For 7 sheets that contain magnesium I have computed the band gap and ionisation energy with r2SCAN, using VASP 6.6.1. The results are collected in the table below. The geometries come from an earlier relaxation with PBE+D3(BJ).

```json
[
  {"crystal": "MgCl2", "form": "2 layers", "band gap (eV)": 6.794, "ionisation energy (eV)": 8.588},
  {"crystal": "MgCdCl4", "form": "single layer", "band gap (eV)": 4.921, "ionisation energy (eV)": 8.296},
  {"crystal": "MgAl2H8", "form": "3 layers", "band gap (eV)": 5.207, "ionisation energy (eV)": 8.115},
  {"crystal": "MgGeBr6", "form": "single layer", "band gap (eV)": 1.873, "ionisation energy (eV)": 7.442},
  {"crystal": "MgIBr", "form": "single layer", "band gap (eV)": 4.305, "ionisation energy (eV)": 6.462},
  {"crystal": "MgIn2Se4", "form": "single layer", "band gap (eV)": 1.272, "ionisation energy (eV)": 5.600},
  {"crystal": "Mg2H2O3", "form": "single layer", "band gap (eV)": 3.420, "ionisation energy (eV)": 4.026}
]
```

Looking down the table, I see that the crystals with a larger band gap mostly show a higher ionisation energy too. I note an exception in MgAl2H8 and MgCdCl4. Although MgAl2H8 has a larger band gap (5.207 eV) than MgCdCl4 (4.921 eV), its ionisation energy of 8.115 eV is lower than the 8.296 eV found for MgCdCl4.